The following table collects the Young's modulus and mean nearest-neighbour distance for 14 crystals of space group R-3m. Every entry comes from a calculation with PBE in VASP.

```
crystal	Young's modulus (GPa)	mean nearest-neighbour distance (Å)
Zr3PtS8	56	2.4977
Hf3PtS8	63	2.4874
LiAlTe2	60	2.8700
Al3GaH12	71	1.7307
KBiS2	57	2.9587
Si5PbN8	427	1.8699
ZnGeN2	217	2.1016
InP	75	2.4127
AlGa3H12	67	1.7456
AlGa	31	2.8554
Ti3PtS8	64	2.4257
Na3Ag2Cl5	23	2.8224
SiC	378	1.7620
HfSi5N8	444	1.8523
```

The highest Young's modulus in the table belongs to HfSi5N8 (444 GPa). The lowest belongs to Na3Ag2Cl5 (23 GPa). In most rows, the Young's modulus is lower when the mean nearest-neighbour distance is larger. This is a tendency rather than a strict rule. Compare Si5PbN8 and Al3GaH12. Si5PbN8 has the larger mean nearest-neighbour distance, 1.8699 Å against 1.7307 Å. But its Young's modulus, 427 GPa, is higher than the 71 GPa of Al3GaH12.